## Calculated values of longitudinal speed of sound, transverse speed of sound and formation energy across crystals that contain zirconium

This table collects the calculated longitudinal speed of sound, transverse speed of sound and formation energy of 10 crystals that contain zirconium. MACE serves for all calculations, which use MACE-MPA-0.

| crystal | longitudinal speed of sound (km/s) | transverse speed of sound (km/s) | formation energy (eV/atom) |
|---|---|---|---|
| ZrHfGe2O8 (Pm) | 4.839 | 2.6 | -2.624 |
| Zr2HfSi3C6 (P31m) | 6.320 | 2.7 | 0.008 |
| BaZr2PbO6 (Pmm2) | 5.759 | 3.1 | -2.983 |
| Zr3Si2O10 (C2/m) | 5.639 | 3.3 | -3.060 |
| Zr2Hf3N5 (I4/mmm) | 6.299 | 3.4 | -1.788 |
| Zr3Hf2O10 (I4/mmm) | 6.768 | 3.4 | -3.534 |
| Zr4HfN5 (C2/m) | 7.124 | 3.9 | -1.764 |
| NaScZr2O6 (Fm-3m) | 7.878 | 4.2 | -2.777 |
| Zr3CN2 (C2/m) | 8.209 | 4.8 | -1.508 |
| ZrVC2 (P4/mmm) | 8.493 | 5.0 | -0.467 |

The transverse speed of sound ranges from 2.6 km/s for ZrHfGe2O8 to 5.0 km/s for ZrVC2. A higher transverse speed of sound mostly goes with a higher longitudinal speed of sound in this set. Zr3Si2O10 and Zr2HfSi3C6 illustrate a departure: the transverse speed of sound is 3.3 km/s for Zr3Si2O10 and 2.7 km/s for Zr2HfSi3C6, but the longitudinal speed of sound of Zr3Si2O10 (5.639 km/s) is lower than that of Zr2HfSi3C6 (6.320 km/s).